### Crystals of space group Pm: calculated Young's modulus and formation energy

For 11 crystals of space group Pm, the Young's modulus and formation energy were calculated in UPET at the PET-OMat-S level and are listed below.

| crystal | Young's modulus (GPa) | formation energy (eV/atom) |
|---|---|---|
| HfTi5C3N3 | 420 | −1.36 |
| HfTa2Mo3C6 | 369 | −0.35 |
| Fe3NiB4 | 359 | −0.33 |
| Fe2NiOsB4 | 291 | −0.23 |
| Ni4PdPt3Si8 | 163 | −0.54 |
| Al2BAsN4 | 163 | −0.54 |
| ZrSi3Ge2C2 | 160 | −0.03 |
| Ti2NiIrSi4 | 136 | −0.46 |
| Al8As5P3 | 105 | −0.53 |
| In3BP4 | 58 | −0.04 |
| Al3In9S14 | 40 | −0.59 |

The highest Young's modulus in the table belongs to HfTi5C3N3 (420 GPa), the lowest to Al3In9S14 (40 GPa). Sorting by Young's modulus does not bring the formation energies into any recognisable pattern. For the 3 entries that contain carbon, the mean Young's modulus comes to 316 GPa. For the rest it is 164 GPa.